# Table of formation energy, density and effective hole mass for crystals that contain gallium

The table contains 13 crystals that contain gallium. For each crystal it shows the formation energy, density and effective hole mass, calculated with r2SCAN in VASP.

| crystal | structure | formation energy (eV/atom) | density (g/cm³) | hole mass (mₑ) |
|---|---|---|---|---|
| NbGaO4 | I-4m2 | −2.54 | 5.2 | 1.28 |
| Sc2AlGa2N5 | C2/m | −1.20 | 5.4 | 0.59 |
| Mg2GaAgSe2S2 | Pmn2_1 | −1.07 | 3.9 | 1.00 |
| Al4Ga3InN8 | Cm | −1.07 | 5.0 | 0.85 |
| Al3GaPN3 | Cm | −1.01 | 3.7 | 0.37 |
| Al2Ga2InN5 | R3m | −0.89 | 5.3 | 0.68 |
| AlGa4InP6 | P3m1 | −0.50 | 4.0 | 0.36 |
| Al5Ga3In4As6P6 | P1 | −0.49 | 4.3 | 0.27 |
| Al3GaIn2SbAs5 | Cm | −0.45 | 4.7 | 0.16 |
| Ga2InAsP2 | I-4m2 | −0.43 | 4.7 | 0.17 |
| Ga2CdSiAs4 | I-42m | −0.32 | 5.1 | 0.13 |
| Ga4In2Sb3AsP2 | P1 | −0.32 | 5.3 | 0.09 |
| Al3GaSb3P | Pm | −0.30 | 4.2 | 0.23 |

Of all crystals in the table, NbGaO4 has the largest effective hole mass and Ga4In2Sb3AsP2 the smallest. Crystals with a larger effective hole mass mostly have a lower formation energy. This is a tendency, not a strict rule. Compare Al3GaSb3P and Al3GaIn2SbAs5. Al3GaSb3P has the larger effective hole mass, 0.23 mₑ against 0.16 mₑ. Its formation energy, however, is higher: −0.30 eV/atom against −0.45 eV/atom.